## Surface energy and density of states near the Fermi level of films with (10-10) faces

The table lists the surface energy and density of states near the Fermi level of 9 films with (10-10) faces, calculated with r2SCAN in the unnamed code.

| crystal | crystal structure | film | surface energy (J/m²) | DOS within 0.2 eV of the Fermi level (states/eV per atom) |
|---|---|---|---|---|
| TaMo3N4(10-10) | P-3m1 | 12.3 Å | 2.2 | 0.43 |
| CoPdO2(10-10) | R-3m | 6.6 Å | 2.4 | 0.40 |
| NbS(10-10) | NiAs type | 14.1 Å | 0.9 | 0.61 |
| Ti3Al2Mo(10-10) | P-3m1 | 15.4 Å | 2.4 | 0.59 |
| Ta2C(10-10) | CdI2 type | 16.1 Å | 3.9 | 0.51 |
| Hf2AlN(10-10) | P6_3/mmc | 13.7 Å | 2.6 | 0.53 |
| Ru(10-10) | hcp | 14.0 Å | 3.3 | 1.20 |
| Zr6ZnSb2(10-10) | P-62m | 19.8 Å | 1.7 | 0.80 |
| Mo2C(10-10) | P-31m | 13.5 Å | 3.2 | 0.69 |

No clear link between the density of states near the Fermi level and the surface energy appears in these data. Of the crystals listed, Ru(10-10) has the highest density of states near the Fermi level, at 1.20 states/eV per atom, and CoPdO2(10-10) the lowest, at 0.40 states/eV per atom.